For 11 crystals of space group R-3m, the isotopically pure lattice thermal conductivity at 300 K and volume per atom were obtained from PET-OMat-S calculations carried out with UPET, and the results are collected in the following table. The mean atomic mass is obtained from the formula, not from the computational results.

| crystal | lattice thermal conductivity at 300 K, single isotopes (W/(m K)) | mean atomic mass (u) | volume per atom (Å³) |
|---|---|---|---|
| NaScO2 | 9.76 | 25 | 12.024 |
| NaCoO2 | 26.20 | 28 | 9.615 |
| KScO2 | 7.24 | 29 | 14.077 |
| Mg3Cd2O5 | 6.34 | 38 | 11.236 |
| NaRhO2 | 30.79 | 39 | 11.128 |
| KYO2 | 7.25 | 40 | 16.395 |
| BAs | 180.64 | 43 | 14.156 |
| K4BeAs2 | 0.97 | 45 | 35.140 |
| KYS2 | 4.27 | 48 | 26.186 |
| Ca2PI | 2.34 | 60 | 30.039 |
| KYSe2 | 3.85 | 71 | 29.555 |

A larger volume per atom is usually accompanied by a lower isotopically pure lattice thermal conductivity at 300 K in this table. Not every crystal fits. BAs has a larger volume per atom than Mg3Cd2O5 (14.156 Å³ against 11.236 Å³), but a higher isotopically pure lattice thermal conductivity at 300 K (180.64 W/(m K) against 6.34 W/(m K)). The extremes of the isotopically pure lattice thermal conductivity at 300 K in this set are BAs, at 180.64 W/(m K), and K4BeAs2, at 0.97 W/(m K), the former being the highest and the latter the lowest. In the series KYO2 7.25 W/(m K), KYS2 4.27 W/(m K), KYSe2 3.85 W/(m K), where a single element is replaced by the next one down its group, the isotopically pure lattice thermal conductivity at 300 K decreases at every step. For KScO2 the volume per atom is 14.077 Å³ and for BAs it is 14.156 Å³, nearly the same value, but the isotopically pure lattice thermal conductivity at 300 K is 7.24 W/(m K) for the former and 180.64 W/(m K) for the latter.